## Calculated volume per atom and density for crystals of space group Pn-3m

Using VASP and PBE, the volume per atom and density were calculated for 20 crystals of space group Pn-3m. The results are tabulated below. The mean atomic mass requires no calculation beyond the chemical formula of each crystal.

```json
[
  {"crystal": "CsH2", "volume per atom (Å³)": 44.73, "mean atomic mass (u)": 45.0, "density (g/cm³)": 1.7},
  {"crystal": "SiB2", "volume per atom (Å³)": 15.11, "mean atomic mass (u)": 16.6, "density (g/cm³)": 1.8},
  {"crystal": "Rb2Sb", "volume per atom (Å³)": 86.99, "mean atomic mass (u)": 97.6, "density (g/cm³)": 1.9},
  {"crystal": "CsGe2", "volume per atom (Å³)": 68.97, "mean atomic mass (u)": 92.7, "density (g/cm³)": 2.2},
  {"crystal": "Ca2O3", "volume per atom (Å³)": 16.03, "mean atomic mass (u)": 25.6, "density (g/cm³)": 2.7},
  {"crystal": "B2N", "volume per atom (Å³)": 7.37, "mean atomic mass (u)": 11.9, "density (g/cm³)": 2.7},
  {"crystal": "Ca2Hf", "volume per atom (Å³)": 52.69, "mean atomic mass (u)": 86.2, "density (g/cm³)": 2.7},
  {"crystal": "B3P2", "volume per atom (Å³)": 10.56, "mean atomic mass (u)": 18.9, "density (g/cm³)": 3.0},
  {"crystal": "Sr2Ni", "volume per atom (Å³)": 43.42, "mean atomic mass (u)": 78.0, "density (g/cm³)": 3.0},
  {"crystal": "Ga2Si", "volume per atom (Å³)": 26.43, "mean atomic mass (u)": 55.8, "density (g/cm³)": 3.5},
  {"crystal": "Cd2S", "volume per atom (Å³)": 35.06, "mean atomic mass (u)": 85.6, "density (g/cm³)": 4.1},
  {"crystal": "Sb2S", "volume per atom (Å³)": 34.83, "mean atomic mass (u)": 91.9, "density (g/cm³)": 4.4},
  {"crystal": "Sn2F", "volume per atom (Å³)": 26.75, "mean atomic mass (u)": 85.5, "density (g/cm³)": 5.3},
  {"crystal": "Fe2O", "volume per atom (Å³)": 13.05, "mean atomic mass (u)": 42.6, "density (g/cm³)": 5.4},
  {"crystal": "Sn2C3", "volume per atom (Å³)": 15.52, "mean atomic mass (u)": 54.7, "density (g/cm³)": 5.9},
  {"crystal": "Cd3TeO2", "volume per atom (Å³)": 19.26, "mean atomic mass (u)": 82.8, "density (g/cm³)": 7.1},
  {"crystal": "Bi3As2", "volume per atom (Å³)": 34.53, "mean atomic mass (u)": 155.4, "density (g/cm³)": 7.5},
  {"crystal": "Ru3B2", "volume per atom (Å³)": 13.25, "mean atomic mass (u)": 65.0, "density (g/cm³)": 8.1},
  {"crystal": "BeTl2", "volume per atom (Å³)": 28.35, "mean atomic mass (u)": 139.3, "density (g/cm³)": 8.2},
  {"crystal": "Ta2Tl", "volume per atom (Å³)": 34.00, "mean atomic mass (u)": 188.8, "density (g/cm³)": 9.2}
]
```

Among the crystals listed, Rb2Sb has the largest volume per atom, at 86.99 Å³, while B2N has the smallest, at 7.37 Å³. There is a general tendency for the mean atomic mass to increase along with the volume per atom, with some departures from it.

One departure concerns CsH2 and Sn2F. The volume per atom is 44.73 Å³ for CsH2 and 26.75 Å³ for Sn2F, while the mean atomic mass is 45.0 u and 85.5 u respectively, so the mean atomic mass of CsH2 is lower despite the larger volume per atom. A mean volume per atom of 11.57 Å³ is found for the 4 crystals that contain boron, against 36.29 Å³ for all other entries.